Crystals of space group Pm that contain sulfur: density, band gap and volume per atom

Using PBEsol in VASP 6.6.1, we obtained the density, band gap and volume per atom of 14 crystals of space group Pm that contain sulfur. The table shows them. The mean atomic mass follows directly from the composition. It is not computed.

| crystal | density (g/cm³) | mean atomic mass (u) | band gap (eV) | volume per atom (Å³) |
|---|---|---|---|---|
| NaCuH2S2 | 2.70 | 25.45 | 1.5 | 15.639 |
| Na10In2Se7S | 3.39 | 52.22 | 1.5 | 25.547 |
| Mg3Zn5Se4S4 | 3.97 | 52.75 | 1.8 | 22.044 |
| MgZn2HgS4 | 4.68 | 60.49 | 1.2 | 21.483 |
| GaIn3S4 | 5.06 | 67.80 | 1.1 | 22.238 |
| Ge2TeS | 5.27 | 76.23 | 0.0 | 24.015 |
| ZnHgS2O8 | 5.29 | 38.17 | 2.2 | 11.993 |
| Ba4Ge2Te3Se4S | 5.31 | 101.81 | 0.9 | 31.825 |
| Sn2TeS | 5.65 | 99.27 | 0.0 | 29.153 |
| MgHg3S4 | 6.33 | 94.29 | 0.2 | 24.723 |
| GaAgSeS | 6.38 | 72.16 | 0.0 | 18.784 |
| Pb2TeS | 7.72 | 143.51 | 0.4 | 30.872 |
| Hg4TeSeS2 | 7.82 | 134.13 | 0.0 | 28.493 |
| Pt4Te2Se3S3 | 9.23 | 114.05 | 0.0 | 20.518 |

Mean atomic mass and band gap mostly run in opposite directions. A higher mean atomic mass usually comes with a smaller band gap. Ba4Ge2Te3Se4S and GaAgSeS go against this trend. The mean atomic mass of Ba4Ge2Te3Se4S is higher (101.81 u against 72.16 u). Yet its band gap is larger: 0.9 eV against 0.0 eV. Another exception involves Pb2TeS and Ge2TeS. Pb2TeS has the higher mean atomic mass, with 143.51 u compared with 76.23 u for Ge2TeS. Even so, its band gap of 0.4 eV is larger than the 0.0 eV of Ge2TeS.